We calculated the Young's modulus, volume per atom and transverse speed of sound of 15 crystals of space group Pm with PET-MAD-S 1.6, using UPET 0.3.1. The results are given in the table.

\begin{tabular}{lrrr}
\hline
crystal & Young's modulus (GPa) & volume per atom (Å³) & transverse speed of sound (km/s) \\
\hline
Si3CN4 & 252.13 & 10.58 & 5.931 \\
Mg6Al3BS12 & 66.46 & 20.01 & 3.323 \\
Al2InSbN4 & 98.85 & 13.39 & 2.581 \\
ZrNb3Si4 & 267.87 & 15.77 & 4.124 \\
Ga4In4Sb7As & 62.17 & 31.16 & 2.097 \\
ScAl2InN4 & 199.25 & 12.64 & 4.160 \\
AlGa5As3PN2 & 130.50 & 18.14 & 3.210 \\
Al2GaIn2Sb3As2 & 69.64 & 28.74 & 2.329 \\
In2BSb2As & 70.24 & 26.53 & 2.158 \\
Si2Ge3SnN8 & 209.34 & 12.27 & 4.070 \\
AlIn5As5P & 71.53 & 26.95 & 2.309 \\
Si8Ge6SnPb5 & 75.01 & 26.73 & 2.279 \\
Zn8TeSe2S5 & 81.36 & 21.40 & 2.584 \\
Sb4Te4SeS & 29.62 & 32.28 & 1.443 \\
Al6As5P & 102.70 & 22.51 & 3.426 \\
\hline
\end{tabular}

There is a tendency for the volume per atom to decrease as the Young's modulus increases. The tendency does not hold for Si8Ge6SnPb5 and Mg6Al3BS12. Although the Young's modulus of Si8Ge6SnPb5 is higher (75.01 GPa against 66.46 GPa), its volume per atom is larger (26.73 Å³ against 20.01 Å³).